# Films that contain calcium compared by electron affinity, minimum direct gap and ionisation energy

Calculations with HSE06@PBE in GPAW provided the electron affinity, minimum direct gap and ionisation energy of 8 films that contain calcium, which are summarized in the table below. The geometries were taken from an earlier relaxation with PBE.

<table>
<tr><th>crystal</th><th>crystal structure</th><th>film</th><th>electron affinity (eV)</th><th>minimum direct gap (eV)</th><th>ionisation energy (eV)</th></tr>
<tr><td>CaSO4(110)</td><td>F-43m</td><td>9.1 Å</td><td>2.2</td><td>5.8</td><td>8.0</td></tr>
<tr><td>CaHF(110)</td><td>half-Heusler</td><td>5.8 Å</td><td>0.8</td><td>5.2</td><td>5.5</td></tr>
<tr><td>Ca4LiGaAs4(010)</td><td>Cm</td><td>6.4 Å</td><td>3.0</td><td>1.0</td><td>4.0</td></tr>
<tr><td>CaMgS2(001)</td><td>–</td><td>10 Å, Ca at the surface</td><td>1.4</td><td>3.9</td><td>5.3</td></tr>
<tr><td>CaBe2CS(11-20)</td><td>P3m1</td><td>3.4 Å</td><td>1.5</td><td>1.8</td><td>3.3</td></tr>
<tr><td>CaF2(111)</td><td>fluorite</td><td>9.6 Å</td><td>1.2</td><td>8.9</td><td>9.8</td></tr>
<tr><td>SrCa2F6(110)</td><td>Immm</td><td>13.0 Å</td><td>1.1</td><td>8.5</td><td>9.7</td></tr>
<tr><td>CaGaGeH(11-20)</td><td>P3m1</td><td>10.4 Å</td><td>3.4</td><td>1.1</td><td>4.3</td></tr>
</table>

When the crystals are compared pairwise, the one with the larger minimum direct gap mostly has the smaller electron affinity. Not every pair follows the rule. For CaSO4(110) the minimum direct gap is 5.8 eV and for CaMgS2(001) it is 3.9 eV, yet the electron affinity of CaSO4(110) (2.2 eV) is larger than that of CaMgS2(001) (1.4 eV).

The same kind of deviation is seen between CaF2(111) and CaHF(110). The minimum direct gap of CaF2(111) is larger than that of CaHF(110) (8.9 eV and 5.2 eV), and yet the electron affinity of CaF2(111) is larger, at 1.2 eV against 0.8 eV. Averaged over the 3 crystals that contain fluorine, the electron affinity is 1.0 eV. For the remaining crystals the average is 2.3 eV.